Listed here are 9 films with (11-20) faces together with their band gap and electron affinity, each obtained from a revPBE calculation in SIESTA. The crystal structures used here had been relaxed beforehand with PBEsol.

| crystal | crystal structure | film | band gap (eV) | electron affinity (eV) |
|---|---|---|---|---|
| Rb4PdPtC4(11-20) | P-3m1 | 10.7 Å | 1.224 | 0.4 |
| LuYO3(11-20) | P3m1 | 5.4 Å | 2.608 | 0.8 |
| ScAlN2(11-20) | P3m1 | 10.0 Å | 2.407 | 1.5 |
| CaFeSO(11-20) | P6_3mc | 7.5 Å | 0.203 | 3.0 |
| GaAlN2(11-20) | P3m1 | 6.3 Å | 2.406 | 3.2 |
| Tl3AsSe3(11-20) | R3m | 14.6 Å | 0.972 | 3.4 |
| VGaC2(11-20) | P6_3mc | 8.2 Å | 0.555 | 3.5 |
| ZnHgTeSe(11-20) | R3m | 8.6 Å | 1.320 | 3.9 |
| Hf2SN2(11-20) | P6_3/mmc | 5.3 Å | 1.441 | 4.5 |

- The largest electron affinity in the set belongs to Hf2SN2(11-20) (4.5 eV), and the smallest belongs to Rb4PdPtC4(11-20) (0.4 eV).
- The band gap and the electron affinity show no clear relation in this table.
- With a band gap of 2.407 eV for ScAlN2(11-20) and 2.406 eV for GaAlN2(11-20), the two are close in this respect, whereas the electron affinity is 1.5 eV for ScAlN2(11-20) and 3.2 eV for GaAlN2(11-20).